For 8 crystals of space group Pmn2_1, the density and shear modulus were calculated with MACE-MPA-0, using MACE 0.3.16. The values are collected below.

```
crystal,density (g/cm³),shear modulus (GPa)
Al2SbAs,4.0,28.24
CsRbPb2Br6,4.7,5.22
Ti2Ni2SiGe,6.3,79.90
CdBi2O6,7.7,45.61
RuTeSe,8.1,68.53
Zr2SiPb,8.1,42.94
TiTaCo2Si2,8.4,110.42
Co2W2BAs,13.5,111.51
```

Of the crystals in the table, Co2W2BAs has the highest density, 13.5 g/cm³, and Al2SbAs the lowest, 4.0 g/cm³. Sorting by density roughly sorts by shear modulus as well, in the same direction. This does not hold for Zr2SiPb against Ti2Ni2SiGe. With 8.1 g/cm³ its density is higher than the 6.3 g/cm³ of Ti2Ni2SiGe, but its shear modulus is lower: 42.94 GPa compared with 79.90 GPa.